We calculated the formation energy and density of states near the Fermi level of 8 crystals of space group I4/mmm at the PBEsol level with VASP 6.6.1. The values are listed in the table below. We note that the mean atomic mass follows from the composition and was not computed.

```
crystal	mean atomic mass (u)	formation energy (eV/atom)	DOS within 0.2 eV of the Fermi level (states/eV per atom)
Sm2CuO4	61.18	-2.52	1.633
Hf2Cr3N5	58.30	-1.07	0.540
La2P	102.93	-1.00	1.255
AlPd7	96.49	-0.34	1.110
GdCr2Ge2	81.30	-0.32	0.957
LaMo2B2	70.49	-0.10	0.283
GaIn2	99.79	0.03	0.397
AgBi2	175.28	0.10	0.523
```

Across the table, the formation energy is highest for AgBi2 (0.10 eV/atom) and lowest for Sm2CuO4 (-2.52 eV/atom). The density of states near the Fermi level and the formation energy are inversely correlated in this set: a higher density of states near the Fermi level is mostly accompanied by a lower formation energy. AlPd7 and Hf2Cr3N5 depart from this trend: AlPd7 has the higher density of states near the Fermi level (1.110 states/eV per atom against 0.540 states/eV per atom), yet its formation energy is higher (-0.34 eV/atom against -1.07 eV/atom). The same departure from the trend is seen for AgBi2 and LaMo2B2: the density of states near the Fermi level is higher for AgBi2 (0.523 states/eV per atom) than for LaMo2B2 (0.283 states/eV per atom), but the formation energy of AgBi2 (0.10 eV/atom) is higher than that of LaMo2B2 (-0.10 eV/atom).